Crystals that contain selenium: calculated density, effective hole mass and formation energy

Calculations with rev-vdW-DF2, run in VASP, gave the density, effective hole mass and formation energy of 13 crystals that contain selenium, which are listed in the table.

```
crystal	structure	density (g/cm³)	hole mass (mₑ)	formation energy (eV/atom)
AlIn7Se8	Cm	5.2	0.1	-0.510
GaInSeS	R3m	4.8	0.2	-0.561
Ga2TeSe	P3m1	5.2	0.2	-0.419
Sb2TeSe4	C2/m	5.1	0.2	-0.105
Ge6Sn2Se5S3	Pm	5.1	0.3	-0.345
Ge7SnSe5S3	Pm	5.1	0.4	-0.327
Ca2MgSe3	Immm	3.9	0.4	-1.812
Ge4Se3S	Cm	5.1	0.4	-0.286
GePSe3	C2/m	4.4	0.4	-0.132
Al2SeS	R3m	2.9	0.5	-0.864
SnSe2	CdI2 type	5.8	0.6	-0.341
Mo2SeS3	Imm2	5.5	0.8	-0.946
WMo3Te6Se2	Pm	8.0	1.4	-0.304
```

Comparing the density with the effective hole mass gave no clear pattern for the crystals in the table. The effective hole mass ranged from 0.1 mₑ for AlIn7Se8 to 1.4 mₑ for WMo3Te6Se2, so these two crystals had the smallest and the largest effective hole mass in the set.